Below are 8 crystals of space group P-6m2 that contain tin. Their lattice parameters a were computed at the GFN1-xTB level with tblite. The mean atomic mass is not a calculated result. It follows directly from the chemical formula.

| crystal | mean atomic mass (u) | a (Å) |
|---|---|---|
| SiSn3 | 96 | 4.484 |
| GeSn | 96 | 4.307 |
| Ge2Sn | 88 | 4.233 |
| Ge3Sn | 84 | 4.224 |
| SiSn | 73 | 4.269 |
| Si2GeSn | 62 | 4.078 |
| Si5Sn | 43 | 4.011 |
| SnC11 | 21 | 2.825 |

Compare any two crystals in the table. In most cases, the one with the higher mean atomic mass also has the larger lattice parameter a. An example against the trend is Ge2Sn compared with SiSn. With 88 u against 73 u, Ge2Sn has the higher mean atomic mass. Its lattice parameter a, however, is smaller: 4.233 Å against 4.269 Å.